# Values of defect formation energy and maximum shift of a host atom for a set of point defects in crystals that contain copper

Here we have 16 point defects in crystals that contain copper. For each one the table gives the defect formation energy and maximum shift of a host atom. These are calculated values, from PBEsol runs in VASP 6.6.1.

```
crystal,crystal structure,defect,defect formation energy (eV),max. shift of a host atom (Å)
Cu2O,Pn-3m,"F interstitial, cell of 25 atoms",-1.7,0.425
Al8Cu2PtRu,C222,"Pt-on-Cu antisite (next to 8 Al and 2 Ru), cell of 36 atoms",-1.3,0.111
CsCu4S3,P4/mmm,"O interstitial, cell of 33 atoms",-1.0,0.261
NiCuPt,half-Heusler,"Pt vacancy, cell of 23 atoms",-0.3,0.769
Cu5Pt,Cmmm,"Pt-on-Cu antisite (site 3 of 3), cell of 36 atoms",-0.2,0.073
Ni4CuAuSn2,R-3m,"Cu-on-Au antisite, cell of 32 atoms",0.0,0.092
Ba2CuHgO4,P4/mmm,"O interstitial, cell of 33 atoms",0.0,0.208
Cs2CuF6,Fm-3m,"N interstitial, cell of 37 atoms",0.5,1.012
Zn2InCuSe4,I-42m,"Cu vacancy, cell of 31 atoms",0.7,0.120
Al4CoCu,P4/mmm,"Al-on-Cu antisite, cell of 24 atoms",1.1,0.097
Mg3CdCu8,P-4m2,"Cu vacancy (site 1 of 2), cell of 23 atoms",1.1,0.045
RbCu4S3,P4/mmm,"S interstitial, cell of 33 atoms",1.4,0.975
Cu7Ir,P4/mmm,"Cu vacancy (site 1 of 4), cell of 31 atoms",1.5,0.062
Al3Cu3AgPt5,P2/m,"Cu-on-Al antisite (next to 4 Cu and 8 Pt), cell of 24 atoms",1.7,0.074
Cu2AuI3,P3m1,"I vacancy (site 3 of 6), cell of 35 atoms",3.2,1.003
TiCoCuO4,Imma,"Ti vacancy, cell of 27 atoms",8.1,0.253
```

Which crystal has the largest maximum shift of a host atom? It is the N interstitial in Cs2CuF6, at 1.012 Å. The smallest belongs to the Cu vacancy in Mg3CdCu8, at 0.045 Å. In this table, knowing the defect formation energy of a crystal tells you little about its maximum shift of a host atom. The two are not clearly linked.

The defect energies refer to exchange of atoms with the pure elements. The defects themselves are neutral.